For 11 crystals of two elements, the band gap, formation energy and maximum zone-centre phonon frequency without LO shift were calculated with r2SCAN+D4 using the unnamed code, and the results are given below.

| crystal | structure | band gap (eV) | formation energy (eV/atom) | max. phonon at Γ, no LO shift (cm⁻¹) |
|---|---|---|---|---|
| Sb2Te3 | R-3m | 0.347 | -0.132 | 173 |
| Ga2Te5 | I4/m | 1.229 | -0.289 | 236 |
| SiC | wurtzite | 2.643 | -0.371 | 852 |
| GaSe | Pnnm | 1.609 | -0.581 | 303 |
| GaSe | R3m | 1.478 | -0.682 | 310 |
| GaN | zinc blende | 2.236 | -0.714 | 554 |
| GaN | wurtzite | 2.422 | -0.721 | 706 |
| ZnS | P6_3mc | 2.794 | -1.041 | 345 |
| ZnS | zinc blende | 2.754 | -1.042 | 279 |
| Si3N4 | Fd-3m | 4.062 | -1.206 | 990 |
| Ga2O3 | C2/m | 3.099 | -2.140 | 770 |

Across the table, the band gap tends to be larger in crystals whose maximum zone-centre phonon frequency without LO shift is higher. The tendency does not hold for GaN (zinc blende) and ZnS (zinc blende). Although the maximum zone-centre phonon frequency without LO shift of GaN (zinc blende), 554 cm⁻¹, is higher than that of ZnS (zinc blende), 279 cm⁻¹, its band gap of 2.236 eV is smaller than the 2.754 eV of ZnS (zinc blende). Of all entries, Si3N4 has the highest maximum zone-centre phonon frequency without LO shift (990 cm⁻¹) and Sb2Te3 the lowest (173 cm⁻¹).